Listed here are 9 crystals that contain aluminium together with their band gaps. The values come from r2SCAN calculations run in VASP. Before these calculations, all structures were relaxed with PBEsol. The column for mean atomic mass needs no calculation, since the formula determines it.

<table>
<tr><th>crystal</th><th>band gap (eV)</th><th>mean atomic mass (u)</th></tr>
<tr><td>AlHO2 (Pa-3)</td><td>6.356</td><td>15</td></tr>
<tr><td>MgAl7 (P-6m2)</td><td>0.000</td><td>27</td></tr>
<tr><td>Al5Ni (R-3c)</td><td>0.000</td><td>32</td></tr>
<tr><td>ScAlTe2H2 (Pmm2)</td><td>0.000</td><td>55</td></tr>
<tr><td>Al4RuOs (C2/m)</td><td>0.180</td><td>67</td></tr>
<tr><td>AlInAs2 (P-4m2)</td><td>1.243</td><td>73</td></tr>
<tr><td>Al2GaSb3 (I-4m2)</td><td>1.062</td><td>81</td></tr>
<tr><td>Al2GaSb3 (Imm2)</td><td>1.068</td><td>81</td></tr>
<tr><td>AlAgPtRu (P-43m)</td><td>0.000</td><td>108</td></tr>
</table>

No clear trend links the band gap to the mean atomic mass in the data shown.